This entry records calculated formation energy, effective hole mass and effective electron mass for 10 crystals that contain boron. All values were obtained with PBEsol as implemented in Quantum ESPRESSO.

\begin{tabular}{lrrrr}
\hline
crystal & structure & formation energy (eV/atom) & hole mass (mₑ) & electron mass (mₑ) \\
\hline
GaInBN3 & Cm & -0.40 & 0.38 & 0.21 \\
B2AsP & P-4m2 & -0.22 & 0.26 & 0.33 \\
InB4Sb4P & I-4 & 0.33 & 0.24 & 0.35 \\
BPC2 & P222\_1 & 0.18 & 0.29 & 0.38 \\
Al2GaBN4 & Pmm2 & -1.01 & 0.69 & 0.40 \\
GaInB2N4 & I-4 & -0.57 & 1.08 & 0.40 \\
AlB3P2N2 & P3m1 & -0.57 & 0.39 & 0.41 \\
CsBe2BO3F2 & R32 & -2.88 & 2.52 & 0.50 \\
LiBO2 & P2\_1/c & -2.44 & 2.14 & 0.63 \\
ScBN2 & P-4m2 & -0.84 & 1.29 & 0.66 \\
\hline
\end{tabular}

InB4Sb4P shows the highest formation energy, 0.33 eV/atom, whereas CsBe2BO3F2 shows the lowest, -2.88 eV/atom. In most cases, a crystal with a higher formation energy has a smaller effective hole mass. Comparing BPC2 with B2AsP gives a counterexample. The formation energy is higher for BPC2 (0.18 eV/atom against -0.22 eV/atom), while the effective hole mass is larger (0.29 mₑ against 0.26 mₑ).